For 10 crystals of space group I-42d that contain antimony, band gap and lattice parameter a were computed with the unnamed code at the PBEsol level and are collected below. Mean atomic masses follow directly from the chemical formulae and were not computed.

```
crystal     band gap (eV)  mean atomic mass (u)   a (Å)
Hf2InPt2Sb           0.89                163.95  6.3074
Hf2AlPt2Sb           1.01                149.31  6.2363
Ti2GaPt2Sb           0.74                112.90  6.0561
InAlSb2              0.55                 96.33  6.3330
ZnGeSb2              0.00                 95.38  6.0898
BeSnSb2              0.00                 92.81  6.0298
MgGeSb2              0.30                 85.11  6.4188
GaAlSb2              0.74                 85.06  6.1350
MgSiSb2              0.87                 73.98  6.3815
Ga2SbP               0.78                 73.05  5.7778
```

Across these crystals, band gap does not follow lattice parameter a in any evident way. Crystals that contain gallium (3 in total) have a mean lattice parameter a of 5.9896 Å, against 6.2567 Å for the others. With 6.4188 Å, the lattice parameter a of MgGeSb2 is the largest in the set. At the other end, Ga2SbP has 5.7778 Å.

With PBEsol, calculated band gaps tend to fall below measured values.